Calculated values of Poisson's ratio, Debye temperature and volume per atom are given below for 11 crystals with the rock-salt structure that contain phosphorus. All calculations used PET-OMAD-S and were run in UPET 0.3.1.

```
crystal,Poisson's ratio,elastic Debye temperature (K),volume per atom (Å³)
TiP,0.28,559,15.0
TaP,0.35,320,15.8
AlP,0.32,523,15.9
NbP,0.37,372,15.9
GaP,0.34,324,16.5
HfP,0.31,328,17.4
ZrP,0.31,412,17.9
ScP,0.25,523,18.0
InP,0.30,307,20.4
SnP,0.27,325,20.9
YP,0.24,420,22.0
```

- A higher Poisson's ratio tends to go with a smaller volume per atom, although not in every case.
- This does not hold for every pair. GaP has the higher Poisson's ratio (0.34 against 0.28 for TiP), yet its volume per atom is larger: 16.5 Å³ against 15.0 Å³.
- The volume per atom ranges from 15.0 Å³ for TiP to 22.0 Å³ for YP.
- In the series AlP 15.9 Å³, GaP 16.5 Å³, InP 20.4 Å³, one element is replaced by the next one down its group, and the volume per atom increases every time.